## Shear modulus and bulk modulus for a set of crystals of 5 elements

Calculations with PET-MAD-S 1.6 in UPET 0.3.1 provided the shear modulus and bulk modulus of 14 crystals of 5 elements, which are summarized in the table below.

\begin{tabular}{lrr}
\hline
crystal & shear modulus (GPa) & bulk modulus (GPa) \\
\hline
CsRbInAgI6 (F-43m) & 11.24 & 23.26 \\
Na4MgTe2BrCl (I4mm) & 15.52 & 26.04 \\
Ba2Cd2BiAsF2 (P2\_1/m) & 21.18 & 40.81 \\
HfSn3TeSe2S5 (P1) & 22.91 & 41.28 \\
BaSr2CdSiGe4 (Cm) & 25.95 & 45.33 \\
AlGaIn3Sb4As (Cm) & 24.45 & 47.48 \\
Al3GaIn4Sb4As4 (R3m) & 25.75 & 52.05 \\
AlGa2InSb2As2 (Pm) & 30.43 & 54.49 \\
HfTiZn2Cu4Se8 (C2) & 17.81 & 65.81 \\
TiCu4GeSe3S3 (Cm) & 23.21 & 70.31 \\
Y3ScIn4B4N12 (P3m1) & 50.32 & 88.05 \\
Al4Ga2In2As5N3 (Pm) & 47.23 & 89.68 \\
ZrHf5AlGaN2 (Cm) & 88.86 & 129.72 \\
Zn4Si2GeSnN8 (P1) & 100.78 & 180.30 \\
\hline
\end{tabular}

The bulk modulus ranges from 23.26 GPa for CsRbInAgI6 to 180.30 GPa for Zn4Si2GeSnN8. The shear modulus and the bulk modulus tend to rise together: a higher shear modulus usually comes with a higher bulk modulus. Not every pair follows the rule. For BaSr2CdSiGe4 the shear modulus is 25.95 GPa and for HfTiZn2Cu4Se8 it is 17.81 GPa, yet the bulk modulus of BaSr2CdSiGe4 (45.33 GPa) is lower than that of HfTiZn2Cu4Se8 (65.81 GPa). The mean bulk modulus is 46.69 GPa for the crystals outside the group of 4 that contain nitrogen, and 121.94 GPa within that group.